## Mean nearest-neighbour distance and minimum optical phonon frequency for a set of crystals that contain germanium

We computed the mean nearest-neighbour distance and minimum optical phonon frequency of 13 crystals that contain germanium with PET-MAD-S 1.6 in UPET 0.3.1. The values are listed below.

\begin{tabular}{lrrr}
\hline
crystal & structure & mean nearest-neighbour distance (Å) & min. optical phonon at Γ (cm⁻¹) \\
\hline
Si3GeSnC3 & Pmm2 & 2.01 & 104.9 \\
Si3Ge3PbC & Cm & 2.16 & 84.7 \\
SiGePb2O8 & C2/m & 1.88 & 75.4 \\
GeSn2Te2Se & P-3m1 & 3.01 & -51.1 \\
LiBe2Ge2 & P4/nmm & 2.39 & 72.9 \\
GeBi2Te2S2 & I-4m2 & 2.84 & -167.2 \\
Zr4GeBi7 & Pm & 3.02 & 45.2 \\
GeSn4C3 & Amm2 & 2.25 & 54.7 \\
ZrNbSiGe & Pmm2 & 2.66 & 29.8 \\
GeSn5Se6 & C2/m & 2.92 & -79.3 \\
GeSb2Te2Se2 & Imm2 & 2.70 & -107.3 \\
Pt4Si3Ge & Pm & 2.44 & -26.5 \\
Cd2WGeO6 & R3 & 2.01 & 91.2 \\
\hline
\end{tabular}

In most cases, a higher minimum optical phonon frequency goes together with a smaller mean nearest-neighbour distance. A comparison of Zr4GeBi7 with GeSb2Te2Se2 runs against this tendency: Zr4GeBi7 has a higher minimum optical phonon frequency (45.2 cm⁻¹ against −107.3 cm⁻¹), and yet its mean nearest-neighbour distance, 3.02 Å, is larger than the 2.70 Å of GeSb2Te2Se2. Of all entries, Zr4GeBi7 shows the largest mean nearest-neighbour distance, at 3.02 Å, while SiGePb2O8 shows the smallest mean nearest-neighbour distance, at 1.88 Å. As is common practice, imaginary frequencies are listed here as negative numbers. Wherever such a value appears, the structure should be regarded as unstable in this form.